# Crystals of the CsCl type and their mean nearest-neighbour distance, Grüneisen parameter, bulk modulus and entropy at 298 K

Here we compare 11 crystals of the CsCl type. For each, the table gives the mean nearest-neighbour distance, Grüneisen parameter, bulk modulus and entropy at 298 K. These were calculated with PBEsol, using Quantum ESPRESSO.

| crystal | mean nearest-neighbour distance (Å) | Grüneisen parameter at 300 K | bulk modulus (GPa) | entropy at 298 K (J/(K·mol of atoms)) |
|---|---|---|---|---|
| BeCu | 2.3042 | 1.7 | 159.3 | 22.3 |
| HfBe | 2.6791 | 1.2 | 128.6 | 26.4 |
| LiMg | 2.9547 | 1.3 | 26.4 | 27.6 |
| ScIr | 2.7611 | 1.7 | 183.1 | 32.1 |
| GaIr | 2.6135 | 2.5 | 246.8 | 34.9 |
| ZrZn | 2.8476 | 1.5 | 120.3 | 35.9 |
| MgHg | 2.9762 | 2.1 | 56.1 | 45.6 |
| CaHg | 3.2190 | 1.7 | 42.5 | 48.3 |
| SrHg | 3.3950 | 1.7 | 33.3 | 54.5 |
| BaSr | 4.1474 | 0.9 | 10.6 | 58.8 |
| BaHg | 3.5448 | 1.5 | 28.8 | 59.6 |

- A larger mean nearest-neighbour distance usually means a lower bulk modulus in this table. The link is a tendency, not an exact one.
- CaHg and LiMg do not fit the tendency. CaHg has a larger mean nearest-neighbour distance (3.2190 Å, against 2.9547 Å for LiMg). Its bulk modulus is higher all the same (42.5 GPa, against 26.4 GPa).
- GaIr has the highest bulk modulus here, 246.8 GPa. BaSr has the lowest, 10.6 GPa.
- In MgHg 56.1 GPa, CaHg 42.5 GPa, SrHg 33.3 GPa, BaHg 28.8 GPa, one element moves down its group. At each step the bulk modulus decreases.
- Consider the 4 crystals that contain mercury. Their bulk modulus averages 40.2 GPa. For all other crystals, the average is 125.0 GPa.